## The densities of states near the Fermi level of crystals that contain gallium from calculation

I ran PBE calculations in CP2K for 7 crystals that contain gallium, and the table gives their densities of states near the Fermi level. For the structures, I used the result of a relaxation with rev-vdW-DF2 done before these runs. The mean atomic mass column is derived from the formulas, not from the calculations.

<table>
<tr><th>crystal</th><th>DOS within 0.2 eV of the Fermi level (states/eV per atom)</th><th>mean atomic mass (u)</th></tr>
<tr><td>GaBSbP (R3m)</td><td>0.35</td><td>58.32</td></tr>
<tr><td>Ga2GeTe4 (R-3m)</td><td>0.39</td><td>103.21</td></tr>
<tr><td>Ga2SbCl (P-6m2)</td><td>0.24</td><td>74.16</td></tr>
<tr><td>GaBSb2 (P-6m2)</td><td>0.44</td><td>81.01</td></tr>
<tr><td>GaBAs2 (P-6m2)</td><td>0.04</td><td>57.59</td></tr>
<tr><td>Ga2B2PN3 (Pmm2)</td><td>0.20</td><td>29.26</td></tr>
<tr><td>Ga2In2SbN3 (P3m1)</td><td>0.17</td><td>66.61</td></tr>
</table>

Of the crystals in the table, GaBSb2 has the highest density of states near the Fermi level, at 0.44 states/eV per atom, and GaBAs2 has the lowest density of states near the Fermi level, at 0.04 states/eV per atom. Where the mean atomic mass is higher, the density of states near the Fermi level is mostly higher too. The tendency does not hold for Ga2GeTe4 and GaBSb2. With 103.21 u against 81.01 u, Ga2GeTe4 has the higher mean atomic mass, but its density of states near the Fermi level, 0.39 states/eV per atom, is lower than that of GaBSb2, 0.44 states/eV per atom. A pair with almost equal mean atomic mass is GaBSbP and GaBAs2, at 58.32 u and 57.59 u. Their density of states near the Fermi level differs clearly, at 0.35 states/eV per atom and 0.04 states/eV per atom.